We ran HSE06 calculations in VASP for 6 crystals of space group Pmma. The table shows the resulting band gap and lattice parameter b.

| crystal | band gap (eV) | b (Å) |
|---|---|---|
| ZrTiO4 | 3.6 | 3.8729 |
| AlHgNO | 3.2 | 3.2688 |
| KNaNb2O6 | 2.9 | 3.9555 |
| AgHgSCl | 2.6 | 4.6322 |
| AgHgSI | 2.3 | 4.6680 |
| SiSn | 0.3 | 4.2480 |

Crystals with a larger band gap mostly have a smaller lattice parameter b. Compare ZrTiO4 and AlHgNO. ZrTiO4 has a larger band gap (3.6 eV, against 3.2 eV for AlHgNO), but a larger lattice parameter b (3.8729 Å, against 3.2688 Å). Of all crystals here, ZrTiO4 has the largest band gap (3.6 eV) and SiSn the smallest band gap (0.3 eV).